For each of 8 gallium-doped crystals that contain copper, the table records the substitution energy and distance to the site's neighbours as calculated with HSE06 in the unnamed code.

```
crystal      crystal structure                      defect  substitution energy (eV)  mean distance to neighbours (Å)
SrCuO2                  P4/mmm  Ga-doped, cell of 32 atoms                    -2.283                           1.9071
Cu2GeSe2S                 Imm2  Ga-doped, cell of 30 atoms                    -0.982                           2.3899
TiAlCu2                Heusler  Ga-doped, cell of 32 atoms                     0.177                           2.6099
CuAgHgGeTe4                I-4  Ga-doped, cell of 32 atoms                    -0.522                           2.6334
CuSn                 NiAs type  Ga-doped, cell of 32 atoms                     0.061                           2.6432
InCuTe2                  I-42d  Ga-doped, cell of 32 atoms                     0.074                           2.6691
CuSn2Sb3                    Cc  Ga-doped, cell of 36 atoms                    -0.246                           2.6882
AlCu                      C2/m  Ga-doped, cell of 30 atoms                     0.197                           2.7441
```

On the whole, the substitution energy is higher where the distance to the site's neighbours is larger. Compared with Ga-doped TiAlCu2, Ga-doped CuSn2Sb3 has the larger distance to the site's neighbours (2.6882 Å against 2.6099 Å) and yet the lower substitution energy (-0.246 eV against 0.177 eV). Only neutral defects are treated, and the energies refer to atoms exchanged with the pure elements.